**Results for crystals of space group I4/mmm that contain oxygen: band gaps**

The calculations used PW91 as implemented in SIESTA. They were carried out for 7 crystals of space group I4/mmm that contain oxygen. The table gives the resulting band gaps. The geometries come from a prior relaxation with PBEsol. Unlike the other columns, the mean atomic mass is fixed by the formula.

```
crystal     mean atomic mass (u)  band gap (eV)
Zr3Hf2O10                  52.71           3.38
Mg4ZnO5                    24.26           2.89
Mg4CdO5                    28.96           1.51
Ca4As2O                    46.59           1.25
Ca4P2O                     34.04           1.23
Mg4CuO5                    24.08           0.00
Ba2La2MnO6                 63.95           0.00
```

The mean atomic masses and the band gaps of these crystals appear unrelated. Mg4ZnO5 and Mg4CuO5 are close in mean atomic mass, with 24.26 u and 24.08 u. They are far apart in band gap, with 2.89 eV and 0.00 eV.